# Films with (110) faces: ionisation energy and electron affinity

Here we look at 15 films with (110) faces. Their ionisation energy and electron affinity were calculated with HSE06@PBE, using GPAW 26.7.0, and are collected in the table. These calculations start from structures that had already been relaxed with PBEsol.

| crystal | crystal structure | film | ionisation energy (eV) | electron affinity (eV) |
|---|---|---|---|---|
| HfSiO4(110) | I4_1/amd | 4.7 Å | 9.12 | 3.329 |
| GaP(110) | zinc blende | 17.3 Å | 5.74 | 4.028 |
| ZnSe(110) | – | 10 Å, Se at the surface | 6.33 | 3.484 |
| BeO(110) | P4_2/mnm | 8.2 Å | 8.49 | 1.443 |
| K2HgO2(110) | I4/mmm | 8.3 Å | 5.46 | 1.658 |
| CdTe(110) | zinc blende | 4.6 Å | 5.76 | 3.056 |
| Li2GeO3(110) | Cmc2_1 | 14.3 Å | 7.37 | 2.150 |
| MgSiN2(110) | I-42d | 6.5 Å | 6.16 | 2.509 |
| BeSe(110) | zinc blende | 7.3 Å | 6.55 | 3.121 |
| YAl2N3(110) | Cmc2_1 | 5.0 Å | 4.22 | 1.545 |
| In2Ge2O7(110) | C2/m | 10.5 Å | 8.82 | 5.374 |
| BAs(110) | zinc blende | 10.1 Å | 5.49 | 4.347 |
| PtI2(110) | P2_1/c | 10.3 Å | 5.73 | 4.746 |
| CaGeN2(110) | I-42d | 7.7 Å | 5.39 | 2.235 |
| InP(110) | zinc blende | 6.2 Å | 5.58 | 4.441 |

The largest electron affinity in the table is that of In2Ge2O7(110), at 5.374 eV. At the other end stands BeO(110), with 1.443 eV. Knowing the electron affinity of a crystal here tells us little about its ionisation energy. The 3 crystals that contain nitrogen have a mean electron affinity of 2.096 eV. The others have a mean of 3.431 eV.